# Calculated net spin moment per atom and band gap of crystals of three elements

Calculations with PBE+U in GPAW were carried out for 9 crystals of three elements. The table gives the resulting net spin moment per atom and band gap. Prior to these calculations, all structures were relaxed with PBEsol. The mean atomic mass requires no calculation of the crystal, as it is fixed by the chemical formula.

| crystal | structure | mean atomic mass (u) | net moment per atom (μB) | band gap (eV) |
|---|---|---|---|---|
| InCuF4 | R-3m | 42.4 | 0.0 | 0.0 |
| KMnF3 | cubic perovskite | 30.2 | 0.0 | 4.0 |
| TaVSe5 | I4mm | 89.5 | 0.2 | 0.0 |
| Li2MnF6 | P4_2/mnm | 20.3 | 0.3 | 3.1 |
| K3CoF6 | Fm-3m | 29.0 | 0.4 | 0.0 |
| VBO3 | R-3c | 21.9 | 0.4 | 2.5 |
| Ni2NF | R3m | 37.6 | 0.8 | 0.0 |
| FeSbO3 | R3m | 45.1 | 1.0 | 1.1 |
| BiFeO3 | P4mm | 62.6 | 1.0 | 1.1 |

The mean net spin moment per atom is 0.8 μB for the 3 crystals that contain oxygen and 0.3 μB for all other crystals in the table. For the crystals listed, the net spin moment per atom gives no reliable indication of the mean atomic mass.